**Films with (110) faces: density of states near the Fermi level and work function**

Calculated density of states near the Fermi level and work function (method PBEsol, code Quantum ESPRESSO 7.5) are tabulated for 11 films with (110) faces.

```json
[
  {"crystal": "MgAu(110)", "crystal structure": "CsCl type", "film": "18.4 Å", "DOS within 0.2 eV of the Fermi level (states/eV per atom)": 0.317, "work function (eV)": 4.143},
  {"crystal": "CoPt(110)", "crystal structure": "P4/mmm", "film": "11.3 Å", "DOS within 0.2 eV of the Fermi level (states/eV per atom)": 1.253, "work function (eV)": 5.240},
  {"crystal": "TiN(110)", "crystal structure": "rock salt", "film": "7.4 Å", "DOS within 0.2 eV of the Fermi level (states/eV per atom)": 0.494, "work function (eV)": 3.128},
  {"crystal": "HfTaC2(110)", "crystal structure": "P4/mmm", "film": "11.3 Å", "DOS within 0.2 eV of the Fermi level (states/eV per atom)": 0.312, "work function (eV)": 3.519},
  {"crystal": "NiPt(110)", "crystal structure": "–", "film": "8 Å, Pt at the surface", "DOS within 0.2 eV of the Fermi level (states/eV per atom)": 1.605, "work function (eV)": 5.401},
  {"crystal": "Pd3Sn10Pb2(110)", "crystal structure": "–", "film": "8 Å, Pb at the surface", "DOS within 0.2 eV of the Fermi level (states/eV per atom)": 0.449, "work function (eV)": 3.971},
  {"crystal": "Zr2CO(110)", "crystal structure": "P4/mmm", "film": "6.9 Å", "DOS within 0.2 eV of the Fermi level (states/eV per atom)": 0.386, "work function (eV)": 2.734},
  {"crystal": "Ta2Au(110)", "crystal structure": "–", "film": "14 Å, Au at the surface", "DOS within 0.2 eV of the Fermi level (states/eV per atom)": 1.014, "work function (eV)": 4.461},
  {"crystal": "Ta2NbRu3(110)", "crystal structure": "P4/mmm", "film": "6.4 Å", "DOS within 0.2 eV of the Fermi level (states/eV per atom)": 0.750, "work function (eV)": 4.623},
  {"crystal": "Ni2Pt(110)", "crystal structure": "I4/mmm", "film": "9.3 Å", "DOS within 0.2 eV of the Fermi level (states/eV per atom)": 1.594, "work function (eV)": 5.324},
  {"crystal": "Al4Co2NiPt(110)", "crystal structure": "P4/mmm", "film": "6.0 Å", "DOS within 0.2 eV of the Fermi level (states/eV per atom)": 0.732, "work function (eV)": 4.953}
]
```

Of all entries, the work function is largest for NiPt(110), at 5.401 eV, and smallest for Zr2CO(110), at 2.734 eV. A larger work function mostly goes with a higher density of states near the Fermi level.

The trend does not hold for MgAu(110) compared with TiN(110). With a work function of 4.143 eV against 3.128 eV, MgAu(110) still has the lower density of states near the Fermi level, 0.317 states/eV per atom against 0.494 states/eV per atom. Crystals that contain platinum, 4 in total, average 5.229 eV in work function. The remaining crystals average 3.797 eV.